For 20 crystals of three elements, the formation energy, minimum direct gap and mean nearest-neighbour distance were calculated in VASP with r2SCAN, and the table collects the results.

```
crystal      structure  formation energy (eV/atom)  minimum direct gap (eV)  mean nearest-neighbour distance (Å)
ZnSnO3             R3c                     -1.8081                    1.966                               2.0070
CdTiO3            Pnma                     -2.5511                    2.616                               2.0275
TiWO5               Pm                     -2.6467                    1.889                               1.8572
NbVO5               Cc                     -2.7014                    2.479                               1.7754
SrSnS3          P6_3mc                     -1.0980                    0.585                               2.6355
LiInSe2          I-42d                     -1.0503                    2.136                               2.5664
MgCd2S3           Immm                     -1.0177                    1.223                               2.6620
MgHf2O5           Cmcm                     -3.6662                    5.512                               2.0083
Ga2SbP            Pmm2                     -0.3045                    0.539                               2.4879
Ga5B2N7            R3m                     -0.5565                    2.856                               1.7768
SrZrN2            R-3m                     -1.6052                    1.115                               2.3703
ZrHfSe4          P-4m2                     -1.2463                    0.719                               2.6622
VFeP      half-Heusler                     -0.6479                    1.271                               2.2972
SiPbO4             I-4                     -1.8006                    2.795                               1.7035
Si5Ge6Sn         P-4m2                      0.0542                    0.491                               2.4302
GaBAs2             R3m                     -0.0568                    0.602                               2.1791
GaInAs2           Aem2                     -0.4117                    0.390                               2.5005
CsNaCl2           Cmcm                     -2.1474                    5.490                               2.9124
LaYCl6             P-6                     -2.6794                    4.535                               2.8695
ScIn2N3         Cmc2_1                     -0.7193                    2.027                               2.1234
```

- The lowest formation energy in the table belonged to MgHf2O5 (-3.6662 eV/atom), the highest to Si5Ge6Sn (0.0542 eV/atom).
- Where the minimum direct gap was larger, the formation energy was usually lower.
- This did not hold for Ga5B2N7 and TiWO5. Ga5B2N7 had a larger minimum direct gap (2.856 eV, against 1.889 eV for TiWO5), and yet its formation energy was higher: -0.5565 eV/atom against -2.6467 eV/atom.
- MgHf2O5 and CsNaCl2 had nearly the same minimum direct gap, 5.512 eV and 5.490 eV, but clearly different formation energy: -3.6662 eV/atom against -2.1474 eV/atom.